The following table holds results for 7 elemental crystals, namely their volume per atom and Fermi velocity. These were computed with vdW-DF in SIESTA 5.4.2.

| crystal | structure | volume per atom (Å³) | mean Fermi velocity (×10⁵ m/s) |
|---|---|---|---|
| Ba | bcc | 57.31 | 4.54 |
| Ti | hcp | 17.85 | 2.62 |
| W | bcc | 16.58 | 7.95 |
| Sr | bcc | 52.26 | 3.44 |
| Pt | fcc | 16.45 | 3.53 |
| Al | fcc | 17.08 | 14.46 |
| Na | bcc | 37.26 | 11.59 |

In this table, the Fermi velocity and the volume per atom show no clear relation to each other. The 4 crystals that have the bcc structure have a mean volume per atom of 40.85 Å³, against 17.13 Å³ for the rest. At 57.31 Å³, the volume per atom of Ba is the largest in this set, while Pt has the smallest volume per atom, 16.45 Å³.